This table gathers calculated values of mean nearest-neighbour distance and electron affinity for 10 films that contain oxygen. The calculations used PBEsol and were run in GPAW.

<table>
<tr><th>crystal</th><th>crystal structure</th><th>film</th><th>mean nearest-neighbour distance (Å)</th><th>electron affinity (eV)</th></tr>
<tr><td>Ta2O5(010)</td><td>Pmmn</td><td>6.5 Å</td><td>1.928</td><td>3.8</td></tr>
<tr><td>ZnCdO2(11-20)</td><td>R3m</td><td>10.1 Å</td><td>1.974</td><td>5.1</td></tr>
<tr><td>Lu2O3(0001)</td><td>P-3m1</td><td>17.2 Å</td><td>2.217</td><td>2.9</td></tr>
<tr><td>Na2O(111)</td><td>antifluorite</td><td>19.2 Å</td><td>2.395</td><td>1.4</td></tr>
<tr><td>GeSnO4(010)</td><td>P2_1/c</td><td>4.9 Å</td><td>1.857</td><td>6.2</td></tr>
<tr><td>In2O3(0001)</td><td>R-3c</td><td>4.8 Å</td><td>2.028</td><td>4.4</td></tr>
<tr><td>TaNO(010)</td><td>P2_1/c</td><td>7.5 Å</td><td>1.966</td><td>2.5</td></tr>
<tr><td>ZnO(001)</td><td>rock salt</td><td>10.7 Å</td><td>2.120</td><td>4.4</td></tr>
<tr><td>Nb2O5(100)</td><td>C2/m</td><td>19.3 Å</td><td>1.844</td><td>4.6</td></tr>
<tr><td>SiGeO4(001)</td><td>C2</td><td>12.7 Å</td><td>1.658</td><td>5.3</td></tr>
</table>

Among these crystals, GeSnO4(010) has the largest electron affinity (6.2 eV) and Na2O(111) the smallest (1.4 eV). The electron affinity and the mean nearest-neighbour distance broadly move in opposite directions: where the electron affinity is larger, the mean nearest-neighbour distance is mostly smaller. An exception appears for ZnO(001) and TaNO(010), where ZnO(001) has the larger electron affinity (4.4 eV against 2.5 eV) but a larger mean nearest-neighbour distance (2.120 Å against 1.966 Å).